Density and transverse speed of sound of crystals of four elements

The density and transverse speed of sound given here for 8 crystals of four elements come from PBEsol calculations in the unnamed code. Some of these crystals exist only on paper, and calculations of this kind do not show whether all of them can be made.

| crystal | structure | density (g/cm³) | transverse speed of sound (km/s) |
|---|---|---|---|
| YSc4InN6 | Cm | 5.4 | 4.92 |
| TiTaAl2Ru4 | R-3m | 10.2 | 3.33 |
| AlGa3Sb2As2 | Cm | 5.1 | 2.63 |
| TiTa2CN2 | P-6m2 | 11.8 | 3.93 |
| NbAlPC | P3m1 | 4.3 | 3.37 |
| AlB5As2P4 | Cm | 3.6 | 5.51 |
| TiTa2NbC4 | I-4m2 | 10.7 | 4.62 |
| Nb2V2CN3 | P3m1 | 7.3 | 5.40 |

In this table, the transverse speed of sound does not follow the density in any clear way. AlB5As2P4 has the highest transverse speed of sound in the table (5.51 km/s), AlGa3Sb2As2 the lowest transverse speed of sound (2.63 km/s). Mean transverse speed of sound: 3.71 km/s for the 4 crystals that contain aluminium, 4.72 km/s for the rest.